## A look at surface energy and mean nearest-neighbour distance in films with (311) faces

For 13 films with (311) faces, we calculated the surface energy and mean nearest-neighbour distance with PET-MAD-S 1.6, using UPET, and gathered the results in the table.

| crystal | crystal structure | film | surface energy (J/m²) | mean nearest-neighbour distance (Å) |
|---|---|---|---|---|
| AuGe2(311) | fluorite | 5.6 Å | 0.7 | 2.55 |
| Mg(311) | fcc | 6.8 Å | 0.8 | 3.11 |
| SrF2(311) | fluorite | 10.4 Å | 1.0 | 2.37 |
| Ag(311) | fcc | 12.2 Å | 1.1 | 2.85 |
| Al2Pd(311) | antifluorite | 7.1 Å | 1.7 | 2.47 |
| Al2Ru(311) | antifluorite | 12.2 Å | 1.8 | 2.44 |
| Cu(311) | fcc | 8.5 Å | 1.9 | 2.46 |
| Cu3Pt(311) | Cu3Au type | 6.6 Å | 2.0 | 2.51 |
| Rh(311) | fcc | 4.6 Å | 2.7 | 2.46 |
| Ir(311) | fcc | 13.9 Å | 2.9 | 2.65 |
| Ta(311) | bcc | 4.5 Å | 2.9 | 2.60 |
| Ru(311) | fcc | 6.9 Å | 3.0 | 2.55 |
| Mn(311) | fcc | 13.6 Å | 3.5 | 2.33 |

Of all the crystals here, Mn(311) has the highest surface energy (3.5 J/m²) and AuGe2(311) the lowest (0.7 J/m²). There is no clear trend linking surface energy and mean nearest-neighbour distance among these crystals.